For this table we took 7 crystals of space group P-6m2 and ran SevenNet-l3i5 calculations in SevenNet to get their density, volume per atom and minimum optical phonon frequency.

```
crystal    density (g/cm³)  volume per atom (Å³)  min. optical phonon at Γ (cm⁻¹)
Cd3AsP                5.66                25.985                           −41.11
Co2AuSn              10.55                17.062                            89.83
KAgMo2C2              6.20                16.199                            52.07
TiPd4Ge               9.85                15.352                            39.43
HfIn2CdO6             7.17                14.272                          −150.37
NaAl2CuO4             3.93                10.810                          −117.08
Ta2Mo3C5             10.93                10.788                            70.66
```

As a tendency rather than a strict rule, the crystals with the higher densities also had the higher minimum optical phonon frequencies. HfIn2CdO6 and Cd3AsP were among the cases that broke the trend. With 7.17 g/cm³, HfIn2CdO6 had a density that was higher than the 5.66 g/cm³ of Cd3AsP, and still its minimum optical phonon frequency of −150.37 cm⁻¹ was lower than the −41.11 cm⁻¹ of Cd3AsP. Of all the crystals, Co2AuSn had the highest minimum optical phonon frequency, 89.83 cm⁻¹, and HfIn2CdO6 had the lowest minimum optical phonon frequency, −150.37 cm⁻¹.

As we went through the phonon table, we read each negative frequency as an imaginary one. That pointed to a structure that was not stable in this form. The calculations said nothing about whether all of these crystals can be made. A few of them exist only on paper.